# Formation energy and longitudinal speed of sound for a set of crystals that contain magnesium

Below are the formation energy and longitudinal speed of sound of 13 crystals that contain magnesium. They come from MACE-MPA-0 calculations in MACE 0.3.16.

```
crystal              formation energy (eV/atom)  longitudinal speed of sound (km/s)
CaMgTi4O8 (Amm2)                         -3.019                                 8.1
Mg3Te2Se (P3m1)                          -1.001                                 4.1
Mg2ZnCdO4 (P3m1)                         -2.036                                 5.7
MgCdGeSnO6 (R3)                          -1.851                                 6.7
MgZnSe2 (P3m1)                           -0.981                                 4.4
Mg2ZnCdO4 (C2)                           -2.019                                 6.4
Mg2GeSnO6 (Cm)                           -2.127                                 6.3
Mg2Co3Cu3C2 (P-4m2)                       0.098                                 6.1
Mg2ZrHfO6 (R3)                           -3.268                                 6.4
Mg3Te2Se (I-4m2)                         -1.006                                 4.1
Mg7ZnSe8 (Cmmm)                          -1.139                                 5.2
Mg3Sb2P4 (P-43m)                         -0.151                                 4.6
Mg3ZnGe4O12 (C2)                         -2.156                                 6.6
```

The highest formation energy in the table belongs to Mg2Co3Cu3C2 (0.098 eV/atom). The lowest formation energy belongs to Mg2ZrHfO6 (-3.268 eV/atom). Formation energy and longitudinal speed of sound mostly run in opposite directions. A higher formation energy usually comes with a lower longitudinal speed of sound. Compare Mg2Co3Cu3C2 with Mg3Te2Se (I-4m2). The formation energy of Mg2Co3Cu3C2 is higher, at 0.098 eV/atom against -1.006 eV/atom. But its longitudinal speed of sound is higher, at 6.1 km/s against 4.1 km/s. The 7 crystals that contain oxygen have a mean formation energy of -2.354 eV/atom. The others have a mean of -0.697 eV/atom.